The table below lists the mean nearest-neighbour distance, band gap and formation energy of 10 crystals that contain scandium, all calculated with PBEsol in SIESTA 5.4.2. Band gaps calculated with PBEsol are usually smaller than measured ones.

| crystal | structure | mean nearest-neighbour distance (Å) | band gap (eV) | formation energy (eV/atom) |
|---|---|---|---|---|
| LaSc6InN8 | C2/m | 2.22 | 0.0 | −1.8155 |
| ScPt3B | Pm-3m | 2.28 | 0.0 | −0.6529 |
| ScPt3 | Cu3Au type | 2.79 | 0.0 | −1.0814 |
| Na2LiSc3S6 | P2/m | 2.53 | 0.0 | −1.7839 |
| ScRh3B | Pm-3m | 2.21 | 0.0 | −0.7653 |
| Sc6AlInN8 | Pmm2 | 2.19 | 0.3 | −1.8966 |
| Y2Sc2AlInN6 | C2 | 2.19 | 0.9 | −1.6196 |
| Sc2AlInN4 | Cm | 2.16 | 1.2 | −1.4604 |
| ScInO3 | P2/m | 2.11 | 1.3 | −2.6511 |
| ScGaO3 | I4/mcm | 1.97 | 2.5 | −2.5329 |

Of the crystals listed, ScPt3 has the largest mean nearest-neighbour distance, at 2.79 Å, whilst ScGaO3 has the smallest, at 1.97 Å. Taken across the table, the crystals with the larger band gap mostly show the smaller mean nearest-neighbour distance.